### The minimum direct gaps of crystals of space group Cm that contain nitrogen

For 14 crystals of space group Cm that contain nitrogen, the table gives the minimum direct gaps as HSE06@PBE calculations in GPAW yield them. Before these calculations, the crystal structures had been relaxed with PBEsol. Unlike the other columns, the mean atomic mass needs no calculation, since the formula fixes it.

| crystal | mean atomic mass (u) | minimum direct gap (eV) |
|---|---|---|
| AlInBN3 | 32.44 | 2.928 |
| GaAlN2 | 31.18 | 4.245 |
| Al4GaBN6 | 22.71 | 5.282 |
| Al2In3BN6 | 41.11 | 2.015 |
| Mg2ZrGeN4 | 33.56 | 1.112 |
| AlIn3N4 | 53.43 | 1.374 |
| ZrGePb2N4 | 79.29 | 3.038 |
| In4N3Cl3 | 60.77 | 0.571 |
| Ga3InN4 | 47.50 | 2.171 |
| YGa2N3 | 45.06 | 2.441 |
| Al3Ga5N8 | 33.85 | 3.990 |
| YAl4GaN6 | 29.22 | 4.265 |
| YAlGaN3 | 37.94 | 3.778 |
| YGa4InN6 | 47.22 | 2.365 |

Of all entries, Al4GaBN6 shows the largest minimum direct gap (5.282 eV), while In4N3Cl3 shows the smallest (0.571 eV). As a rule, the crystals with the larger minimum direct gap show the lower mean atomic mass.

One exception involves ZrGePb2N4 and Mg2ZrGeN4. Although ZrGePb2N4 has the larger minimum direct gap, with 3.038 eV against 1.112 eV, its mean atomic mass of 79.29 u is higher than that of Mg2ZrGeN4, 33.56 u. Of the crystals in the table, 8 contain gallium. Their mean minimum direct gap is 3.567 eV, against 1.840 eV for the remainder.